The table below lists the distance to the site's neighbours and change in volume per atom of 17 point defects in crystals that contain molybdenum, all calculated with r2SCAN+D3(BJ) in VASP 6.6.1.

| crystal | crystal structure | defect | mean distance to neighbours (Å) | change in volume (%) |
|---|---|---|---|---|
| MoSeS | P-3m1 | N-doped, cell of 36 atoms | 2.014 | −0.98 |
| NbMo3Se8 | P-6m2 | P-doped, cell of 36 atoms | 2.398 | −0.70 |
| NbMo3S8 | Pmm2 | Al-doped, cell of 24 atoms | 2.417 | 1.67 |
| TiMoS4 | P-6m2 | 25% Nb | 2.433 | 0.38 |
| WMo3S8 | Imm2 | Nb-doped, cell of 24 atoms | 2.435 | 0.49 |
| WMoTeS3 | P3m1 | P-doped, cell of 24 atoms | 2.436 | −0.73 |
| NbMoSe2S2 | P-6m2 | P-doped, cell of 24 atoms | 2.446 | −0.05 |
| NbW2MoSe8 | Pmm2 | Cl-doped, cell of 24 atoms | 2.489 | −2.11 |
| NbMoSe3S | P3m1 | 16.7% Ta | 2.517 | 0.02 |
| TaMoSe3S | P3m1 | As-doped, cell of 24 atoms | 2.552 | 0.82 |
| WMoTe4 | Pmn2_1 | 6.25% As | 2.574 | −1.89 |
| TaMoSe4 | P-6m2 | Cl-doped, cell of 24 atoms | 2.578 | −0.66 |
| WMo3Se8 | P-6m2 | Sn-doped, cell of 36 atoms | 2.700 | 2.25 |
| W2Mo2Te5Se3 | Pm | 20% Sb | 2.744 | −1.83 |
| W2Mo2Te3S5 | P3m1 | Sb-doped, cell of 36 atoms | 2.780 | −0.13 |
| W3MoSeS7 | P3m1 | 14.3% Sb | 2.877 | 3.33 |
| TaWMo2S8 | P3m1 | 4.17% Sb | 2.921 | 1.39 |

- In this table there is no clear relationship between the change in volume per atom and the distance to the site's neighbours.
- Looking at the change in volume per atom, the two ends of the range are W3MoSeS7 with 14.3% Sb at 3.33 % and Cl-doped NbW2MoSe8 at −2.11 %.
- The mean change in volume per atom is −1.15 % for the 4 crystals that contain tellurium and 0.45 % for all the others.